Results for crystals of three elements: bulk modulus, Poisson's ratio and estimated Vickers hardness

We calculated bulk modulus, Poisson's ratio and estimated Vickers hardness for 11 crystals of three elements with MACE-MPA-0 in MACE, and the results are collected in the table below. The mean atomic mass column is worked out from the formula and is not an output of the calculations.

```json
[
  {"crystal": "Si3Ge3N8 (R3)", "bulk modulus (GPa)": 215, "Poisson's ratio": 0.2676, "mean atomic mass (u)": 30, "estimated Vickers hardness (GPa)": 17.85},
  {"crystal": "Al4PN3 (Cm)", "bulk modulus (GPa)": 147, "Poisson's ratio": 0.2929, "mean atomic mass (u)": 23, "estimated Vickers hardness (GPa)": 10.69},
  {"crystal": "AlIn3N4 (P3m1)", "bulk modulus (GPa)": 131, "Poisson's ratio": 0.3043, "mean atomic mass (u)": 53, "estimated Vickers hardness (GPa)": 8.88},
  {"crystal": "GaAlP2 (P3m1)", "bulk modulus (GPa)": 87, "Poisson's ratio": 0.2859, "mean atomic mass (u)": 40, "estimated Vickers hardness (GPa)": 6.59},
  {"crystal": "Al4AsP3 (R3m)", "bulk modulus (GPa)": 94, "Poisson's ratio": 0.3051, "mean atomic mass (u)": 34, "estimated Vickers hardness (GPa)": 6.33},
  {"crystal": "AlGa4P5 (I-4)", "bulk modulus (GPa)": 83, "Poisson's ratio": 0.2847, "mean atomic mass (u)": 46, "estimated Vickers hardness (GPa)": 6.31},
  {"crystal": "Si7Ge8Sn (Cm)", "bulk modulus (GPa)": 71, "Poisson's ratio": 0.2754, "mean atomic mass (u)": 56, "estimated Vickers hardness (GPa)": 5.64},
  {"crystal": "Al4SbAs3 (Amm2)", "bulk modulus (GPa)": 71, "Poisson's ratio": 0.3120, "mean atomic mass (u)": 57, "estimated Vickers hardness (GPa)": 4.61},
  {"crystal": "Al3SbAs2 (Imm2)", "bulk modulus (GPa)": 68, "Poisson's ratio": 0.3053, "mean atomic mass (u)": 59, "estimated Vickers hardness (GPa)": 4.60},
  {"crystal": "In4SbP3 (P-43m)", "bulk modulus (GPa)": 59, "Poisson's ratio": 0.3251, "mean atomic mass (u)": 84, "estimated Vickers hardness (GPa)": 3.51},
  {"crystal": "GaIn6Sb7 (R3)", "bulk modulus (GPa)": 42, "Poisson's ratio": 0.3069, "mean atomic mass (u)": 115, "estimated Vickers hardness (GPa)": 2.81}
]
```

Sorting by estimated Vickers hardness mostly sorts by Poisson's ratio in reverse: crystals with a higher estimated Vickers hardness generally show a lower Poisson's ratio. AlIn3N4 and Si7Ge8Sn are a case where it does not hold. AlIn3N4 has 8.88 GPa for estimated Vickers hardness and Si7Ge8Sn has 5.64 GPa, yet the Poisson's ratio of AlIn3N4 is higher, at 0.3043 against 0.2754. Another exception is Al4PN3 compared with AlGa4P5. Al4PN3 has the higher estimated Vickers hardness (10.69 GPa against 6.31 GPa), yet its Poisson's ratio of 0.2929 is higher than the 0.2847 of AlGa4P5. The Poisson's ratio is highest for In4SbP3, at 0.3251, and lowest for Si3Ge3N8, at 0.2676.